## Distance to the site's neighbours and change in volume per atom across point defects in crystals that contain selenium

Here 10 point defects in crystals that contain selenium appear with their distance to the site's neighbours and change in volume per atom, each computed with PBEsol using SIESTA.

| crystal | crystal structure | defect | mean distance to neighbours (Å) | change in volume (%) |
|---|---|---|---|---|
| Zn2GaCuSe4 | R3m | 25% Al, +1% biaxial strain in the (0001) plane | 2.4857 | 4.856 |
| Cd2SeS | R-3m | 25% Br | 2.9057 | 1.652 |
| Zn4SeS3 | P3m1 | 16.7% As | 2.4760 | 1.548 |
| PdTeSe | P3m1 | 11.1% I | 2.7204 | 0.585 |
| Hg4Te3Se | P-43m | 16.7% Sb | 2.7361 | -0.567 |
| ZnHgSeS | R3m | 25% Au, +3% biaxial strain in the (0001) plane | 2.5689 | -1.202 |
| PbSe | rock salt | Mo-doped, cell of 32 atoms | 2.6927 | -1.726 |
| Mg3Zn4Se4S3 | Imm2 | 25% P | 2.3788 | -2.018 |
| BaTeSe | Cc | 25% Cl | 2.8075 | -3.061 |
| Sn2SeS3 | Imm2 | 25% Al | 2.4662 | -5.678 |

Of all entries, Cd2SeS with 25% Br reaches the largest distance to the site's neighbours (2.9057 Å), while Mg3Zn4Se4S3 with 25% P stays at the smallest (2.3788 Å). The change in volume per atom and the distance to the site's neighbours show no clear relation in this table. Crystals that contain zinc (4 of them) reach a mean distance to the site's neighbours of 2.4773 Å, against 2.7214 Å for the rest.